# The effective hole mass, minimum direct gap and mean nearest-neighbour distance of crystals that contain antimony

The table below lists the effective hole mass, minimum direct gap and mean nearest-neighbour distance of 9 crystals that contain antimony, all calculated with PBEsol in VASP.

```
crystal              hole mass (mₑ)  minimum direct gap (eV)  mean nearest-neighbour distance (Å)
NaSbO3 (Cmcm)                  1.44                    0.997                               2.0654
Zr2Pb4Sb2O13 (Imm2)            0.89                    2.067                               2.0795
Ag3SbS3 (R3c)                  0.42                    0.969                               2.4176
B8SbAsP6 (Amm2)                0.28                    1.063                               1.9746
ScSbTe2Se (Cm)                 0.24                    0.333                               2.8201
Al8Sb3AsP4 (R3m)               0.23                    0.487                               2.4339
Al3GaSb4 (P-4m2)               0.14                    0.829                               2.6639
KZnSb (P6_3mc)                 0.11                    0.296                               2.8892
MgGeSb2 (Pna2_1)               0.10                    0.371                               2.6759
```

Zr2Pb4Sb2O13 comes out with the largest minimum direct gap in the table, 2.067 eV, whilst KZnSb has the smallest minimum direct gap, 0.296 eV. In most cases a larger mean nearest-neighbour distance goes with a smaller minimum direct gap. Zr2Pb4Sb2O13 goes against this. Its mean nearest-neighbour distance is larger than that of NaSbO3 (2.0795 Å against 2.0654 Å), yet its minimum direct gap is larger (2.067 eV against 0.997 eV).